## Calculated outward shift of the neighbours, maximum shift of a host atom, gap between filled and empty levels and defect formation energy of point defects in crystals that contain tellurium

For 7 point defects in crystals that contain tellurium, the following table gives the outward shift of the neighbours, maximum shift of a host atom, gap between filled and empty levels and defect formation energy. All values were calculated with PBE, using VASP 6.6.1.

```json
[
  {"crystal": "SrHfSb2Te2", "crystal structure": "P4mm", "defect": "Te-on-Sb antisite, cell of 24 atoms", "mean outward shift of neighbours (Å)": 0.04, "max. shift of a host atom (Å)": 0.066, "gap between filled and empty levels (eV)": 0.000, "defect formation energy (eV)": 0.038},
  {"crystal": "Sb2As2Te3Se3", "crystal structure": "–", "defect": "As-on-Se antisite (next to 1 Sb), sheet, cell of 30 atoms", "mean outward shift of neighbours (Å)": 0.01, "max. shift of a host atom (Å)": 0.229, "gap between filled and empty levels (eV)": 0.000, "defect formation energy (eV)": 1.132},
  {"crystal": "HgCdTe2", "crystal structure": "R3m", "defect": "Te-on-Cd antisite, cell of 28 atoms", "mean outward shift of neighbours (Å)": 0.17, "max. shift of a host atom (Å)": 0.289, "gap between filled and empty levels (eV)": 0.000, "defect formation energy (eV)": 2.056},
  {"crystal": "HfTeSe", "crystal structure": "–", "defect": "Te vacancy, sheet, cell of 35 atoms", "mean outward shift of neighbours (Å)": 0.42, "max. shift of a host atom (Å)": 0.446, "gap between filled and empty levels (eV)": 0.000, "defect formation energy (eV)": 2.171},
  {"crystal": "Zn4Te2SeS", "crystal structure": "P3m1", "defect": "Te vacancy (site 2 of 2), cell of 31 atoms", "mean outward shift of neighbours (Å)": -0.09, "max. shift of a host atom (Å)": 1.155, "gap between filled and empty levels (eV)": 0.707, "defect formation energy (eV)": 2.637},
  {"crystal": "SrTe", "crystal structure": "rock salt", "defect": "Te vacancy, cell of 31 atoms", "mean outward shift of neighbours (Å)": -0.05, "max. shift of a host atom (Å)": 0.047, "gap between filled and empty levels (eV)": 0.209, "defect formation energy (eV)": 4.069},
  {"crystal": "Mg4Te3Se", "crystal structure": "Cm", "defect": "Se vacancy, cell of 31 atoms", "mean outward shift of neighbours (Å)": -0.08, "max. shift of a host atom (Å)": 0.892, "gap between filled and empty levels (eV)": 1.357, "defect formation energy (eV)": 4.110}
]
```

Crystals with a larger gap between filled and empty levels mostly have a higher defect formation energy as well. The tendency has exceptions. One is the Te vacancy in Zn4Te2SeS, which has a larger gap between filled and empty levels than the Te vacancy in SrTe (0.707 eV against 0.209 eV) but a defect formation energy of 2.637 eV, lower than the 4.069 eV of the Te vacancy in SrTe. Of all the crystals listed, the Se vacancy in Mg4Te3Se has the highest defect formation energy (4.110 eV) and the Te-on-Sb antisite in SrHfSb2Te2 the lowest (0.038 eV).